Results for density and volume per atom of crystals that contain copper

The density and volume per atom of 8 crystals that contain copper were calculated with CHGNet 0.3.0 by means of the chgnet package. The values are reported in the table below. The mean atomic mass is included for comparison. It is obtained from the formula rather than from the calculations.

```
crystal           density (g/cm³)  mean atomic mass (u)  volume per atom (Å³)
NiCu (P-6m2)                9.026                  61.1                 11.24
GaNiCuPd (F-43m)            9.506                  74.6                 13.03
Nd2CuO4 (I4/mmm)            7.526                  59.4                 13.11
CeCu2SiGe (I4mm)            7.191                  73.6                 16.99
ZrCu (CsCl type)            7.308                  77.4                 17.58
Cu3AuSn4 (C2/m)             8.764                 107.8                 20.43
SrCu2As2 (P-3m1)            5.742                  72.9                 21.09
Ba2CuS3 (P-6)               3.419                  72.4                 35.17
```

Among the crystals listed, Ba2CuS3 has the largest volume per atom, at 35.17 Å³, whereas the smallest volume per atom, 11.24 Å³, belongs to NiCu. As a rule, though not without exceptions, the crystals with the higher densities are those with the smaller volumes per atom.

Comparison of Cu3AuSn4 with CeCu2SiGe shows a departure from this pattern. The density of Cu3AuSn4 is higher (8.764 g/cm³ compared with 7.191 g/cm³), whereas its volume per atom is larger (20.43 Å³ compared with 16.99 Å³). Cu3AuSn4 is the denser of the two even though its volume per atom is larger. The reason lies entirely in the atomic masses: the mean atomic mass of Cu3AuSn4 is 107.8 u, against 73.6 u for CeCu2SiGe.